We now look at 7 crystals of space group C2/m. Their band gap and mean nearest-neighbour distance, as given below, come from r2SCAN calculations carried out in VASP.

| crystal | band gap (eV) | mean nearest-neighbour distance (Å) |
|---|---|---|
| In2Ge2O7 | 2.684 | 1.8177 |
| Si3Sn2 | 0.425 | 2.4552 |
| In2Ni3Sn2 | 0.000 | 2.5953 |
| TlAu3S2 | 0.889 | 2.4508 |
| Ta3AlC4 | 0.000 | 2.1835 |
| Na2MnO3 | 1.967 | 2.0330 |
| Ge6Te3Se2S | 0.283 | 2.8210 |

There is a general tendency for the band gap to be smaller in crystals whose mean nearest-neighbour distance is larger. Not every pair follows this. Although Si3Sn2 has a larger mean nearest-neighbour distance than Ta3AlC4 (2.4552 Å against 2.1835 Å), its band gap is larger (0.425 eV against 0.000 eV).